# Comparing Young's modulus, Poisson's ratio, lattice parameter a and density across crystals of the CsCl type that contain cobalt

The table gives calculated values for 9 crystals of the CsCl type that contain cobalt. It shows the Young's modulus, Poisson's ratio, lattice parameter a and density. We used MACE-MPA-0 in MACE for all of them.

| crystal | Young's modulus (GPa) | Poisson's ratio | a (Å) | density (g/cm³) |
|---|---|---|---|---|
| BeCo | 253 | 0.251 | 2.587 | 6.5 |
| CoSi | 178 | 0.387 | 2.751 | 6.9 |
| AlCo | 289 | 0.246 | 2.850 | 6.2 |
| FeCo | 285 | 0.276 | 2.857 | 8.2 |
| MnCo | 265 | 0.254 | 2.875 | 8.0 |
| CoGe | 87 | 0.420 | 2.879 | 9.2 |
| GaCo | 200 | 0.312 | 2.882 | 8.9 |
| TiCo | 115 | 0.382 | 2.983 | 6.7 |
| HfCo | 144 | 0.335 | 3.148 | 12.6 |

There is a trend in the table. Crystals with a higher Poisson's ratio tend to have a lower Young's modulus. An exception is FeCo. Its Poisson's ratio is higher than that of BeCo, at 0.276 against 0.251. Its Young's modulus is higher, though, at 285 GPa against 253 GPa. The Poisson's ratio is highest for CoGe, at 0.420. It is lowest for AlCo, at 0.246.